This log entry collects the elastic constant C13 and Young's modulus of 9 crystals that contain indium, calculated at the PET-OMAD-S level in UPET 0.3.1.

| crystal | structure | C13 (GPa) | Young's modulus (GPa) |
|---|---|---|---|
| InSiB | P6_3/mmc | 20 | 48 |
| GaIn3Bi2As2 | R3m | 27 | 47 |
| CaInGe | P-62m | 37 | 49 |
| Al2InSbP2 | P3m1 | 39 | 71 |
| InB3Sb4 | R3m | 43 | 54 |
| Al2InAs3 | I-4m2 | 49 | 78 |
| InB2P3 | I-4m2 | 86 | 158 |
| Al3InAg4 | P-6m2 | 86 | 60 |
| Al2GaIn3N6 | P3m1 | 89 | 177 |

As a rule, though with exceptions, the elastic constant C13 is higher in crystals whose Young's modulus is higher. An exception is Al2InAs3 against Al3InAg4. Its Young's modulus is higher (78 GPa against 60 GPa), yet its elastic constant C13 is lower (49 GPa against 86 GPa). The 4 crystals that contain aluminium have a mean elastic constant C13 of 66 GPa, against 43 GPa for the rest.